**Results for crystals that contain tantalum: elastic constant C12, Poisson's ratio and elastic constant C44**

The table lists the elastic constant C12, Poisson's ratio and elastic constant C44 of 13 crystals that contain tantalum, calculated with PET-OMat-S in UPET.

| crystal | structure | C12 (GPa) | Poisson's ratio | C44 (GPa) |
|---|---|---|---|---|
| Ta3Nb2 | I4/mmm | 155 | 0.44 | 14 |
| Ta2NbVSi2 | P3m1 | 115 | 0.39 | 66 |
| TiTaAlMo | F-43m | 152 | 0.39 | 66 |
| TaN | rock salt | 146 | 0.39 | 26 |
| TaNbMo | P3m1 | 174 | 0.38 | 63 |
| Ta2NbRu3 | P4/mmm | 146 | 0.36 | 69 |
| Ta2WMo3 | P4/mmm | 163 | 0.34 | 72 |
| TiTaNbN3 | P3m1 | 170 | 0.33 | 159 |
| Ti2TaRu3 | P4/mmm | 135 | 0.32 | 87 |
| Ta2B | CdI2 type | 113 | 0.31 | 81 |
| Ta2WN3 | P-6 | 251 | 0.29 | 175 |
| Ba2TaRuO6 | Fm-3m | 106 | 0.29 | 76 |
| Ta2Co9Mo | R-3m | 161 | 0.28 | 104 |

The Poisson's ratio and the elastic constant C44 mostly move in opposite directions: crystals with a higher Poisson's ratio usually show a lower elastic constant C44. The tendency does not hold for TiTaNbN3 and Ba2TaRuO6. Although TiTaNbN3 has a higher Poisson's ratio (0.33, compared with 0.29), its elastic constant C44 is higher: 159 GPa against 76 GPa. The mean Poisson's ratio is 0.38 for the 5 crystals that contain niobium and 0.33 for the others. The highest Poisson's ratio in the table belongs to Ta3Nb2, the lowest Poisson's ratio to Ta2Co9Mo.